For 9 crystals that contain lead I calculated the Fermi velocities with rSCAN in VASP. The results are in the table that follows. The crystal structures were relaxed beforehand with PBEsol. I derived the mean atomic mass from each formula. It is not an output of the calculations.

```
crystal  structure  mean Fermi velocity (×10⁵ m/s)  mean atomic mass (u)
SnPb          R-3m                           14.11                162.95
SnPb     CsCl type                           12.72                162.95
SnPb          P2/c                           10.12                162.95
SiSnPbC       P3m1                            8.36                 91.50
SiPbC2        Pmm2                            7.48                 64.83
GeSnPbC       Pmm2                            6.85                102.64
TaGe2Pb      P-4m2                            4.90                133.35
HfGe2Pb      P-4m2                            4.12                132.74
BaPb          Cmcm                            4.00                172.26
```

Mean atomic mass and Fermi velocity do not appear to be related in any obvious way here.